Mean nearest-neighbour distance and band gap for a set of sheets that contain selenium

The following values of mean nearest-neighbour distance and band gap were calculated for 6 sheets that contain selenium with PBE, using Quantum ESPRESSO 7.5.

| crystal | mean nearest-neighbour distance (Å) | band gap (eV) |
|---|---|---|
| BiSbTe2Se | 3.038 | 0.73 |
| NbSbSe4 | 2.639 | 0.00 |
| HfNbSe4 | 2.637 | 0.00 |
| Sc2Se2S | 2.635 | 1.31 |
| Pt3TeSe2S3 | 2.480 | 1.34 |
| WMo3Se6S2 | 2.476 | 1.51 |

In most cases, a larger band gap goes with a smaller mean nearest-neighbour distance. The tendency does not hold for BiSbTe2Se and HfNbSe4. The band gap of BiSbTe2Se is larger, 0.73 eV against 0.00 eV, but its mean nearest-neighbour distance, 3.038 Å, is larger than that of HfNbSe4, 2.637 Å. The 3 crystals that contain sulfur have a mean band gap of 1.39 eV, the others one of 0.24 eV.